The table lists the minimum optical phonon frequency, maximum zone-centre phonon frequency without LO shift and mean nearest-neighbour distance of 12 crystals that contain phosphorus, all calculated with revPBE+D3(BJ) in CP2K.

| crystal | structure | min. optical phonon at Γ (cm⁻¹) | max. phonon at Γ, no LO shift (cm⁻¹) | mean nearest-neighbour distance (Å) |
|---|---|---|---|---|
| TlPI4 | Cmmm | -101 | 254 | 2.8830 |
| SnPbBiP | R3m | 24 | 351 | 2.6681 |
| SnPbSbP | R3m | 27 | 356 | 2.6440 |
| SnPbAsP | R3m | 31 | 365 | 2.5909 |
| In2SbP | R3m | 35 | 299 | 2.6224 |
| SrHgPBr | Pmm2 | 46 | 320 | 2.7703 |
| In2AsP | P-4m2 | 50 | 305 | 2.5771 |
| Al2AsP | R3m | 87 | 440 | 2.3642 |
| Al3As2P | Imm2 | 94 | 443 | 2.3752 |
| Al2BiP | R-3m | 97 | 317 | 2.6082 |
| Al2SbP | R-3m | 125 | 334 | 2.5747 |
| Al2AsP | R-3m | 161 | 353 | 2.5091 |

As a rule, the crystals with the higher minimum optical phonon frequency show the smaller mean nearest-neighbour distance. Compare Al2SbP with Al2AsP (R3m): the minimum optical phonon frequency of Al2SbP, 125 cm⁻¹, exceeds that of Al2AsP (R3m), 87 cm⁻¹, yet the mean nearest-neighbour distance of Al2SbP, 2.5747 Å, is larger than the 2.3642 Å of Al2AsP (R3m). The minimum optical phonon frequency drops step by step as one element descends its group: SnPbAsP 31 cm⁻¹, SnPbSbP 27 cm⁻¹, SnPbBiP 24 cm⁻¹. Averaged over the 5 crystals that contain aluminium, the minimum optical phonon frequency comes to 113 cm⁻¹, compared with 16 cm⁻¹ for the rest. In the phonon table, a negative frequency stands for an imaginary mode, and such a mode shows that the structure is not stable in this form.